Calculated formation energy and longitudinal speed of sound for crystals of space group R-3m that contain gallium

Listed here are 10 crystals of space group R-3m that contain gallium together with their formation energy and longitudinal speed of sound, which were obtained from PET-OMAD-S calculations in UPET 0.3.1. Unlike the other columns, the mean atomic mass comes from the formula alone, not from the calculations.

| crystal | formation energy (eV/atom) | mean atomic mass (u) | longitudinal speed of sound (km/s) |
|---|---|---|---|
| ScAl2GaN4 | -1.211 | 28.1 | 9.449 |
| Sc6GaN7 | -1.820 | 31.3 | 8.736 |
| Sc4GaN5 | -1.706 | 32.0 | 8.477 |
| Y6ScGaN8 | -1.648 | 47.5 | 6.983 |
| Mg4GaSb | -0.239 | 48.1 | 4.921 |
| Sc2AlGa3 | -0.553 | 54.3 | 5.504 |
| Zn5Ga3 | 0.038 | 67.0 | 3.681 |
| Ga2TeS | -0.283 | 74.8 | 3.782 |
| GaInSe2 | -0.406 | 85.6 | 3.532 |
| GaAuTe2 | -0.119 | 130.5 | 3.525 |

- Moving to entries with a higher mean atomic mass, one usually finds that the longitudinal speed of sound is lower.
- One deviation concerns Sc2AlGa3 and Mg4GaSb, where the mean atomic mass is higher for Sc2AlGa3 (54.3 u, compared with 48.1 u for Mg4GaSb) but the longitudinal speed of sound of Sc2AlGa3 (5.504 km/s) is higher than that of Mg4GaSb (4.921 km/s).
- The lowest longitudinal speed of sound is found for GaAuTe2 (3.525 km/s), the highest longitudinal speed of sound for ScAl2GaN4 (9.449 km/s).